# Calculated densities for crystals that contain arsenic

The densities below were calculated for 9 crystals that contain arsenic with PBE, using the unnamed code. The mean atomic mass column is derived from the formula, not computed.

```
crystal            density (g/cm³)  mean atomic mass (u)
CsTlAs (P4/nmm)                6.0                   137
In5Sb2As3 (P2)                 6.4                   104
Ga5Sb3As2 (I-4m2)              5.2                    86
Ge3As2 (R-3c)                  5.3                    74
BAs5 (P6/mmm)                  3.7                    64
SiAs3 (P6_3/mmc)               3.4                    63
BAs3 (P4/mmm)                  6.0                    59
AsHF (Pmmm)                    3.1                    32
Al3B2As (P6/mmm)               1.9                    30
```

Mean atomic mass and density mostly rise together: a higher mean atomic mass usually means a higher density. Compare Ga5Sb3As2 and BAs3: the mean atomic mass of Ga5Sb3As2 is higher (86 u against 59 u), but its density is lower (5.2 g/cm³ against 6.0 g/cm³). The lower density of Ga5Sb3As2 comes from its larger volume per atom: 27.4 Å³, against 16.4 Å³ for BAs3. This outweighs its heavier atoms.